## Results for formation energy and mean nearest-neighbour distance of crystals of space group P-62m

The following table gives the calculated formation energy and mean nearest-neighbour distance of 6 crystals of space group P-62m. The calculations were carried out with mBEEF in VASP.

| crystal | formation energy (eV/atom) | mean nearest-neighbour distance (Å) |
|---|---|---|
| BaSr5O6 | −2.8622 | 2.56 |
| ZrTiSi | −0.7883 | 2.66 |
| HfTiSi | −0.7229 | 2.63 |
| TiNbSi | −0.6477 | 2.57 |
| TiTaSi | −0.5559 | 2.55 |
| W6P5N | −0.1321 | 2.36 |

At one end of the range lies ZrTiSi, with a mean nearest-neighbour distance of 2.66 Å, and at the other end lies W6P5N, with a mean nearest-neighbour distance of 2.36 Å. Crystals with a larger mean nearest-neighbour distance tend to have a lower formation energy. The tendency does not hold for HfTiSi and BaSr5O6. Here HfTiSi has the larger mean nearest-neighbour distance (2.63 Å, against 2.56 Å for BaSr5O6), but its formation energy, −0.7229 eV/atom, is higher than the −2.8622 eV/atom found for BaSr5O6. Although BaSr5O6 and TiTaSi hardly differ in the mean nearest-neighbour distance, at 2.56 Å and 2.55 Å, a clear difference is seen in the formation energy, at −2.8622 eV/atom and −0.5559 eV/atom.